# Calculated values of density, lattice parameter c and basal-plane product of resistivity and mean free path: crystals of space group P6_3/mmc that contain indium

Calculated density, lattice parameter c and basal-plane product of resistivity and mean free path are given below for 7 crystals of space group P6_3/mmc that contain indium. All values were obtained with PBEsol using the unnamed plane-wave code.

| crystal | density (g/cm³) | c (Å) | basal-plane product of resistivity and mean free path (×10⁻¹⁶ Ω m²) |
|---|---|---|---|
| LaInGe | 7.15 | 8.48 | 34.7 |
| Ti2In | 6.51 | 5.61 | 16.8 |
| Sc2In | 5.09 | 6.20 | 21.2 |
| CaIn2 | 5.71 | 7.63 | 42.5 |
| SrIn2 | 6.13 | 7.94 | 56.3 |
| NaIn2 | 5.43 | 7.12 | 22.7 |
| LaIn2 | 7.54 | 7.52 | 22.6 |

Where the basal-plane product of resistivity and mean free path is larger, the lattice parameter c is usually larger too, although the relation is not strict. CaIn2 does not follow this pattern: its basal-plane product of resistivity and mean free path is larger than that of LaInGe (42.5 ×10⁻¹⁶ Ω m² against 34.7 ×10⁻¹⁶ Ω m²), yet its lattice parameter c is smaller (7.63 Å against 8.48 Å).